# Crystals that contain indium and their density and mean nearest-neighbour distance

We calculated the density and mean nearest-neighbour distance of 10 crystals that contain indium with PET-MAD-S 1.6, using UPET. The results are given in the table. The column for mean atomic mass is derived from the formula alone.

```
crystal     structure  mean atomic mass (u)  density (g/cm³)  mean nearest-neighbour distance (Å)
InPb2SbO6      P4/mmm                  74.7            8.987                                 2.15
SrIn2        P6_3/mmc                 105.8            5.885                                 3.12
Lu3InN4          C2/c                  87.0           11.114                                 2.34
ScGa2InO6       P-3m1                  39.5            5.833                                 1.98
LaInPd          P-62m                 120.0            8.251                                 2.96
GaInCu2S4         I-4                  55.0            4.585                                 2.32
InPt5P         P4/mmm                 160.2           16.843                                 2.55
InCuSe2          P3m1                  84.1            5.689                                 2.47
AlIn2P2N         P3m1                  55.4            4.526                                 2.31
GaIn3As2P2       Pmm2                  78.2            5.074                                 2.52
```

Where the mean atomic mass is higher, the mean nearest-neighbour distance is usually larger too. The tendency does not hold for InPb2SbO6 and GaInCu2S4. Although the mean atomic mass of InPb2SbO6 is higher (74.7 u against 55.0 u), its mean nearest-neighbour distance is smaller (2.15 Å against 2.32 Å). Lu3InN4 and GaIn3As2P2 are also an exception. Lu3InN4 has the higher mean atomic mass (87.0 u against 78.2 u), yet its mean nearest-neighbour distance is smaller (2.34 Å against 2.52 Å).